Computed density and formation energy of selected crystals of space group P3m1 that contain oxygen

This table holds calculated density and formation energy for 12 crystals of space group P3m1 that contain oxygen. The calculations were done in SevenNet at the SevenNet-l3i5 level.

| crystal | density (g/cm³) | formation energy (eV/atom) |
|---|---|---|
| LuYBi2O6 | 8.869 | -2.3177 |
| Zr2HfPb3O9 | 8.271 | -2.4806 |
| LuScO3 | 7.412 | -3.5150 |
| ScBiO3 | 7.342 | -2.2014 |
| Zn5CdO6 | 5.648 | -1.3431 |
| GaAgSO | 5.582 | -0.5452 |
| SrZn2CO | 5.492 | -0.4723 |
| BaTiO3 | 5.465 | -2.5611 |
| YScO3 | 4.764 | -3.4371 |
| MgZn2O3 | 4.549 | -1.8399 |
| ZrSi3O8 | 2.069 | -2.8205 |
| ZrTi3O8 | 1.902 | -3.0424 |

The highest density in the table belongs to LuYBi2O6, at 8.869 g/cm³. The lowest belongs to ZrTi3O8, at 1.902 g/cm³. The formation energy does not follow the density in any clear way here.